For 10 crystals that contain hafnium, the Fermi velocity, density of states near the Fermi level and mean nearest-neighbour distance were calculated with PBEsol, using VASP 6.6.1. The values are collected below. Mean atomic masses are given for comparison. They follow from the formula and are not an output of the calculations.

| crystal | mean Fermi velocity (×10⁵ m/s) | mean atomic mass (u) | DOS within 0.2 eV of the Fermi level (states/eV per atom) | mean nearest-neighbour distance (Å) |
|---|---|---|---|---|
| Hf2VRu (P4/mmm) | 3.55 | 127.2 | 1.28 | 2.781 |
| HfVSi2 (Pmmm) | 3.90 | 71.4 | 0.70 | 2.616 |
| HfNbSi2 (Pmmm) | 5.29 | 81.9 | 0.55 | 2.644 |
| HfSiC2 (Pmm2) | 6.04 | 57.6 | 0.36 | 1.827 |
| HfCrN2 (P4/mmm) | 6.09 | 64.6 | 0.33 | 2.159 |
| HfTaCN (P4/mmm) | 9.09 | 96.4 | 0.31 | 2.229 |
| HfSe2 (fluorite) | 5.53 | 112.1 | 0.29 | 2.801 |
| HfTiC2 (Cmmm) | 5.85 | 62.6 | 0.25 | 2.174 |
| ZrHfSi2 (P4/mmm) | 3.85 | 81.5 | 0.24 | 2.660 |
| HfGe2Sn (R3m) | 2.83 | 110.6 | 0.18 | 2.640 |

- Of the crystals in the table, HfSe2 has the largest mean nearest-neighbour distance, 2.801 Å, and HfSiC2 the smallest, 1.827 Å.
- Crystals with a higher mean atomic mass mostly have a larger mean nearest-neighbour distance as well, though not in every case.
- Compare HfTaCN and ZrHfSi2: the mean atomic mass is 96.4 u for HfTaCN and 81.5 u for ZrHfSi2, while the mean nearest-neighbour distance is 2.229 Å and 2.660 Å. So here the higher mean atomic mass goes with the smaller mean nearest-neighbour distance.